The table below lists the defect formation energy, density of states near the Fermi level, maximum shift of a host atom and outward shift of the neighbours of 15 point defects in crystals that contain hafnium, all calculated with PBE in VASP 6.6.1.

| crystal | crystal structure | defect | defect formation energy (eV) | DOS within 0.4 eV of the Fermi level (states/eV per atom) | max. shift of a host atom (Å) | mean outward shift of neighbours (Å) |
|---|---|---|---|---|---|---|
| Hf2Al4C5 | R-3m | C vacancy (next to 3 Al and 3 Hf), cell of 32 atoms | 1.1 | 0.1 | 0.16 | 0.135 |
| Hf3CN2 | I4/mmm | Hf vacancy (next to 1 C and 5 N), cell of 29 atoms | 3.0 | 0.2 | 0.13 | 0.123 |
| ZrHfTiN3 | P3m1 | Hf vacancy, cell of 23 atoms | 2.7 | 0.3 | 0.12 | 0.096 |
| ZrHfC2 | P4/mmm | C vacancy (next to 4 Hf and 2 Zr), cell of 31 atoms | 1.3 | 0.2 | 0.09 | 0.082 |
| HfTa4C5 | Immm | Ta vacancy (site 2 of 2), cell of 29 atoms | 4.7 | 0.3 | 0.09 | 0.073 |
| HfTiN2 | P-6m2 | N vacancy, cell of 35 atoms | 2.9 | 0.3 | 0.13 | 0.041 |
| Zr3HfN4 | I4/mmm | Zr-on-Hf antisite, cell of 32 atoms | 0.0 | 0.3 | 0.04 | 0.038 |
| Zr2HfTiN4 | P4/mmm | Zr vacancy, cell of 31 atoms | 3.2 | 0.4 | 0.11 | 0.028 |
| Hf2AlW2C3 | P-3m1 | Al vacancy, cell of 47 atoms | 2.5 | 0.4 | 0.14 | 0.019 |
| ZrHf3Nb2N6 | P3m1 | Nb vacancy (site 1 of 2), cell of 35 atoms | 0.5 | 0.3 | 0.09 | 0.019 |
| HfBe5 | P6/mmm | Be vacancy (8-fold site), cell of 53 atoms | 2.5 | 0.3 | 0.06 | 0.011 |
| Hf3TiN4 | Pm-3m | Hf-on-Ti antisite, cell of 32 atoms | -0.1 | 0.3 | 0.03 | 0.005 |
| Hf5Si3 | P6_3/mcm | Hf vacancy (15-fold site), cell of 31 atoms | 2.4 | 0.5 | 0.09 | 0.004 |
| Hf3TaSi8 | C222 | Ta-on-Hf antisite (next to 4 Hf and 10 Si), cell of 24 atoms | 0.3 | 0.3 | 0.03 | -0.016 |
| Zr2Hf3N5 | C2/m | Hf-on-Zr antisite, cell of 30 atoms | 0.0 | 0.3 | 0.05 | -0.044 |

For the 5 crystals in the table that contain carbon, the mean maximum shift of a host atom comes to 0.12 Å. For all the others it is 0.07 Å. In general, the outward shift of the neighbours and the maximum shift of a host atom go up together, although not in every case. This does not hold for the C vacancy in ZrHfC2 and the Al vacancy in Hf2AlW2C3, though: the outward shift of the neighbours of the C vacancy in ZrHfC2 is larger (0.082 Å compared with 0.019 Å), yet its maximum shift of a host atom is smaller than that of the Al vacancy in Hf2AlW2C3 (0.09 Å compared with 0.14 Å).

Every defect is neutral, and the energies count atoms as coming from or going to the pure elements.